### Point defects in crystals that contain carbon: defect formation energy and maximum shift of a host atom

Listed in this table are 8 point defects in crystals that contain carbon, together with their defect formation energy and maximum shift of a host atom. All values were calculated with r2SCAN using the unnamed code.

```
crystal   crystal structure                                                      defect  defect formation energy (eV)  max. shift of a host atom (Å)
TiVRuC                P-3m1                                Ti vacancy, cell of 31 atoms                          5.05                           0.13
TiNbC                  P3m1                                 C vacancy, cell of 26 atoms                          2.50                           0.11
B4C                    R-3m                   B vacancy (next to 6 B), cell of 59 atoms                          5.41                           0.17
Hf2CN                  C2/m                            C interstitial, cell of 33 atoms                          4.61                           1.33
Ta5NbC3                  Cm  Nb-on-C antisite (next to 1 Nb and 5 Ta), cell of 36 atoms                          9.53                           0.66
Zr2Ta5C7               C2/m                   C vacancy (site 2 of 4), cell of 27 atoms                          0.80                           0.11
ZrTa3C4              P2_1/m                  Ta vacancy (site 2 of 3), cell of 31 atoms                          4.72                           0.12
Hf3W3C5                  Cm                   C vacancy (site 2 of 3), cell of 32 atoms                          1.21                           0.07
```

Of the crystals in the table, the C interstitial in Hf2CN has the largest maximum shift of a host atom, at 1.33 Å, and the C vacancy in Hf3W3C5 the smallest, at 0.07 Å. Crystals with a higher defect formation energy tend, on the whole, to have a larger maximum shift of a host atom as well. An exception is found in the Ti vacancy in TiVRuC and the C interstitial in Hf2CN. The defect formation energy of the Ti vacancy in TiVRuC is higher (5.05 eV against 4.61 eV), but its maximum shift of a host atom, at 0.13 Å, is smaller than that of the C interstitial in Hf2CN, at 1.33 Å.

The energies given here are for neutral defects and assume exchange of atoms with the pure elements.